**Computed values for crystals of space group R3m that contain selenium: band gaps**

Calculated with SCAN in GPAW 26.7.0, the band gaps of 6 crystals of space group R3m that contain selenium are set out below. Before these calculations, the crystal structures were relaxed with r2SCAN. The mean atomic mass requires no calculation, being determined by the formula.

| crystal | band gap (eV) | mean atomic mass (u) |
|---|---|---|
| Li3TaSe3S | 3.027 | 58.8 |
| Zn2SeS | 1.962 | 60.4 |
| Na3TaSe3S | 3.116 | 64.9 |
| KSe3Br | 1.210 | 71.2 |
| KNbSe3 | 0.319 | 73.8 |
| GeSn3Se4 | 0.251 | 93.1 |

There is a general tendency for a higher mean atomic mass to be accompanied by a smaller band gap. Na3TaSe3S is an exception: its mean atomic mass is higher than that of Li3TaSe3S (64.9 u against 58.8 u), yet its band gap is larger (3.116 eV against 3.027 eV). The band gap ranges from 0.251 eV for GeSn3Se4 to 3.116 eV for Na3TaSe3S.